Calculated effective electron mass and mean nearest-neighbour distance for 18 crystals that contain aluminium (r2SCAN, VASP). The column of mean atomic mass was worked out from the formulae, not calculated.

| crystal | electron mass (mₑ) | mean nearest-neighbour distance (Å) | mean atomic mass (u) |
|---|---|---|---|
| SrAl2B2O7 (R32) | 0.535 | 1.548 | 22.93 |
| AlCuF4 (P-43m) | 0.561 | 1.748 | 27.75 |
| AlCuO2 (P6_3/mmc) | 0.718 | 1.875 | 30.63 |
| Al2CuAgO4 (P-6m2) | 0.779 | 1.918 | 36.17 |
| Al3GaIn2N6 (P31m) | 0.205 | 1.936 | 38.70 |
| YAl2Ga3N6 (P-4m2) | 0.285 | 1.959 | 36.34 |
| LaAl2BiO6 (I-42m) | 0.308 | 2.021 | 49.78 |
| AlIn3N4 (Pm) | 0.106 | 2.021 | 53.43 |
| LaTiAlSnO6 (F-43m) | 1.509 | 2.068 | 42.85 |
| AlB2SbP2 (P3m1) | 0.362 | 2.129 | 38.72 |
| AlIn2N3 (C2/m) | 0.175 | 2.141 | 49.77 |
| Al3In2P5 (R3m) | 0.354 | 2.398 | 46.55 |
| Al5In3As4P4 (P1) | 0.349 | 2.434 | 56.43 |
| Al2AgAsSe2 (I-4m2) | 0.187 | 2.466 | 65.78 |
| AlGaIn4Sb2P4 (Cm) | 0.075 | 2.478 | 76.95 |
| ScAl2GaSe6 (R3) | 0.415 | 2.545 | 64.25 |
| Na3AlP2 (Ibam) | 0.493 | 2.630 | 26.32 |
| LiAlSn (half-Heusler) | 0.281 | 2.772 | 50.88 |

The mean atomic mass broadly runs against the effective electron mass: a larger effective electron mass usually comes with a lower mean atomic mass. ScAl2GaSe6 goes against this: its effective electron mass is larger than that of Al3GaIn2N6 (0.415 mₑ against 0.205 mₑ), yet its mean atomic mass of 64.25 u is higher than the 38.70 u of Al3GaIn2N6. The same happens with LaTiAlSnO6 against Na3AlP2. LaTiAlSnO6 shows the larger effective electron mass, 1.509 mₑ to 0.493 mₑ, while its mean atomic mass of 42.85 u is higher than the 26.32 u of Na3AlP2. For the 5 entries that contain oxygen, the mean effective electron mass comes to 0.770 mₑ, against 0.296 mₑ for the others.